GPAW was used to calculate the band gaps of 10 crystals of space group P2_1/m that contain nitrogen with r2SCAN, and the results were entered in the table. Mean atomic masses were taken from the composition given by each formula and were not part of the calculated results.

| crystal | band gap (eV) | mean atomic mass (u) |
|---|---|---|
| Ge2SnN4 | 1.664 | 46 |
| ZrSi2N4 | 2.304 | 29 |
| TaNb2N3 | 0.000 | 68 |
| Ta4CN | 0.000 | 125 |
| Ge2SiN4 | 3.496 | 33 |
| BaCSNCl | 4.494 | 46 |
| Hf3CN2 | 0.000 | 96 |
| Hf2N2O | 1.636 | 80 |
| ZrHfTiN3 | 0.000 | 60 |
| HfSi2N4 | 2.739 | 42 |

Divided into the 3 crystals that contain silicon and the remaining ones, the table gave mean values of band gap of 2.846 eV and 1.113 eV. The crystals with the larger band gap generally had the lower mean atomic mass. Not every crystal followed this tendency. BaCSNCl, with a band gap of 4.494 eV, had a larger band gap than ZrSi2N4 (2.304 eV), yet its mean atomic mass of 46 u was higher than the 29 u of ZrSi2N4.